Comparing crystals that contain iron by maximum atomic spin moments

The following table holds results for 20 crystals that contain iron, namely their maximum atomic spin moments. These were computed with LAK in VASP. The crystal structures used here were relaxed beforehand with PBEsol. No calculation is involved in the mean atomic mass, which is obtained from the formula.

| crystal | max. spin moment of an atom (μB) | mean atomic mass (u) |
|---|---|---|
| Fe2Ni2PdPt3 (Pmmm) | 3.5 | 115.1 |
| FeNi2Pt (Pmm2) | 3.4 | 92.1 |
| Fe3Co (R-3m) | 2.7 | 56.6 |
| MnFeNi3Pd3 (Pmm2) | 3.9 | 75.8 |
| FeCoNiW (Cmme) | 2.6 | 89.3 |
| Fe3Pd (Cmmm) | 3.0 | 68.5 |
| FeCo2Pd (P-6m2) | 3.0 | 70.0 |
| Fe2Si (P6_3/mmc) | 2.6 | 46.6 |
| BaFe2O4 (P6_322) | 3.8 | 44.7 |
| Fe2NiPt (I4/mmm) | 3.1 | 91.4 |
| Ti2FeTe3Se (Cm) | 2.7 | 87.6 |
| MnFe2Ni9 (Cmmm) | 3.6 | 57.9 |
| MnFe2CoNi2Pd2 (Pmmm) | 3.7 | 69.5 |
| NdFeO3 (cubic perovskite) | 3.7 | 49.6 |
| FeBi (Cmcm) | 2.8 | 132.4 |
| Fe2B (I4/mcm) | 2.5 | 40.8 |
| Fe3CoNiPt (Pm) | 3.0 | 80.0 |
| La2AlFeO6 (C2/m) | 4.1 | 45.7 |
| FeRhGe (P-62m) | 3.1 | 77.1 |
| FeCoNi2 (R-3m) | 2.9 | 58.0 |

For these crystals, the mean atomic mass does not follow the maximum atomic spin moment in any clear way. Looking at the maximum atomic spin moment column, La2AlFeO6 comes out on top with 4.1 μB and Fe2B at the bottom with 2.5 μB. Taken together, the 3 crystals in the table that contain oxygen have a mean maximum atomic spin moment of 3.9 μB. For the other crystals, the mean is 3.1 μB.

The calculations describe the crystals as given, but they do not establish that all of them can be made. Some have so far existed only on paper.